The shear modulus, Poisson's ratio and minimum direct gap of 9 crystals that contain lead were computed at the AM05 level with SIESTA. The table below gives the results.

```
crystal     structure  shear modulus (GPa)  Poisson's ratio  minimum direct gap (eV)
Mg3PbSe2S2       Cmmm                   36            0.253                     2.19
PbS         rock salt                   32            0.261                     0.42
Pb3SeS2         P-3m1                   32            0.257                     0.43
Pb2SeS         P4/mmm                   30            0.259                     0.33
PbSe        rock salt                   29            0.259                     0.42
Cu2PbS2        I4/mmm                   28            0.343                     0.21
PbClF          P4/nmm                   21            0.336                     3.38
CsPbIF2        P4/mmm                   12            0.327                     1.98
InPbI3           Cmcm                    5            0.385                     1.84
```

The shear modulus was highest for Mg3PbSe2S2, with 36 GPa, and lowest for InPbI3, with 5 GPa. Where the shear modulus was higher, the Poisson's ratio was usually lower. An exception appeared between Cu2PbS2 and CsPbIF2. The shear modulus was 28 GPa for Cu2PbS2 and 12 GPa for CsPbIF2, but the Poisson's ratio was 0.343 and 0.327, so the Poisson's ratio of Cu2PbS2 was higher.